We calculated basal-plane product of resistivity and mean free path, density of states near the Fermi level and basal-plane Drude plasma energy for 11 crystals of four elements. The method was PBEsol and the program was GPAW. The results are collected in the table below.

| crystal | basal-plane product of resistivity and mean free path (×10⁻¹⁶ Ω m²) | DOS within 0.2 eV of the Fermi level (states/eV per atom) | basal-plane Drude plasma energy (eV) |
|---|---|---|---|
| TaReMoP3 (P-6) | 37.08 | 0.36 | 2.53 |
| TaMoAsC (P3m1) | 27.62 | 0.39 | 2.71 |
| TaNbMoP3 (P-6) | 15.26 | 0.42 | 3.73 |
| LaPt2B2C (I4/mmm) | 13.50 | 0.36 | 4.73 |
| HfTaNbSi3 (I4mm) | 10.79 | 0.61 | 4.75 |
| TaAlCoRu (P4mm) | 9.93 | 0.57 | 4.30 |
| TiAlCoCu (P4mm) | 9.71 | 0.70 | 4.40 |
| TiAlCuAg (P4mm) | 9.21 | 0.72 | 5.20 |
| TiAlPtW (P4mm) | 8.25 | 0.77 | 5.01 |
| InNiAuSn (P3m1) | 7.64 | 0.51 | 7.70 |
| NbVCN (P3m1) | 7.46 | 0.66 | 4.74 |

The largest basal-plane product of resistivity and mean free path in this set belongs to TaReMoP3, and the smallest basal-plane product of resistivity and mean free path belongs to NbVCN. Their values are 37.08 ×10⁻¹⁶ Ω m² and 7.46 ×10⁻¹⁶ Ω m². The basal-plane product of resistivity and mean free path and the basal-plane Drude plasma energy tend to move in opposite directions. A crystal with a larger basal-plane product of resistivity and mean free path usually has a lower basal-plane Drude plasma energy. TiAlCuAg and NbVCN go against this tendency. TiAlCuAg has the larger basal-plane product of resistivity and mean free path of the two (9.21 ×10⁻¹⁶ Ω m² and 7.46 ×10⁻¹⁶ Ω m²), but its basal-plane Drude plasma energy of 5.20 eV is higher than that of NbVCN, which is 4.74 eV. Averaged over the 3 crystals that contain molybdenum, the basal-plane product of resistivity and mean free path is 26.65 ×10⁻¹⁶ Ω m². Averaged over all other crystals, it is 9.56 ×10⁻¹⁶ Ω m².